**Single layers: minimum direct gap and electron affinity**

For 15 single layers, the minimum direct gap and electron affinity given here were calculated with HSEsol, using VASP 6.6.1. The structural parameters on which these values rest were obtained in an earlier relaxation with PBEsol.

| crystal | minimum direct gap (eV) | electron affinity (eV) |
|---|---|---|
| RbI | 4.97 | 1.4 |
| AlClO | 7.52 | 1.5 |
| WSe2 | 2.23 | 3.3 |
| GaCl3 | 5.50 | 3.5 |
| Y2MgH8 | 3.90 | 3.7 |
| BSb | 0.59 | 4.2 |
| PbBi2Te4 | 1.57 | 4.4 |
| Sc2PbTe4 | 1.99 | 4.4 |
| KBiCl4 | 3.80 | 4.5 |
| HfS3 | 1.90 | 4.7 |
| BiSbSe3 | 1.32 | 5.0 |
| CdBi2S4 | 2.14 | 5.0 |
| Zr2SeS3 | 1.49 | 5.1 |
| ZrHf4SnS12 | 1.51 | 5.5 |
| Hf4TiSnS12 | 1.26 | 5.6 |

In general, a larger electron affinity goes together with a smaller minimum direct gap in this set, although the relation is not strict. The tendency does not hold for CdBi2S4 and BSb. With an electron affinity of 5.0 eV, CdBi2S4 exceeds BSb (4.2 eV) in this respect, but its minimum direct gap of 2.14 eV is larger than that of BSb, which is 0.59 eV. Of the crystals listed, 3 contain chlorine. Their minimum direct gap averages 5.61 eV, while the remaining crystals average 2.07 eV. Of all entries, the minimum direct gap is largest for AlClO and smallest for BSb, the values being 7.52 eV and 0.59 eV respectively.